**Results for crystals that contain caesium: shear modulus, bulk modulus and density**

This memo covers 6 crystals that contain caesium. For each, shear modulus, bulk modulus and density were calculated with PBE+D3, using VASP 6.6.1.

<table>
<tr><th>crystal</th><th>structure</th><th>shear modulus (GPa)</th><th>bulk modulus (GPa)</th><th>density (g/cm³)</th></tr>
<tr><td>Cs3RbH4</td><td>Pm-3m</td><td>7</td><td>9.20</td><td>3.267</td></tr>
<tr><td>CsRb3H4</td><td>Pm-3m</td><td>8</td><td>10.13</td><td>2.879</td></tr>
<tr><td>CsPbCl3</td><td>cubic perovskite</td><td>12</td><td>26.91</td><td>4.066</td></tr>
<tr><td>CsCaCl3</td><td>cubic perovskite</td><td>17</td><td>28.39</td><td>2.901</td></tr>
<tr><td>CsHgCl3</td><td>cubic perovskite</td><td>13</td><td>33.00</td><td>4.728</td></tr>
<tr><td>CsCuCl3</td><td>cubic perovskite</td><td>19</td><td>37.91</td><td>4.096</td></tr>
</table>

- CsHgCl3 has the highest density in the table, at 4.728 g/cm³. CsRb3H4 has the lowest, at 2.879 g/cm³.
- Sorting by density roughly sorts by bulk modulus too. A higher density mostly means a higher bulk modulus.
- Compare Cs3RbH4 and CsRb3H4. Density: 3.267 g/cm³ and 2.879 g/cm³. Bulk modulus: 9.20 GPa and 10.13 GPa. So Cs3RbH4 has the higher density but the lower bulk modulus.
- Compare CsRb3H4 and CsCaCl3. Density: 2.879 g/cm³ and 2.901 g/cm³, almost equal. Bulk modulus: 10.13 GPa and 28.39 GPa, clearly apart.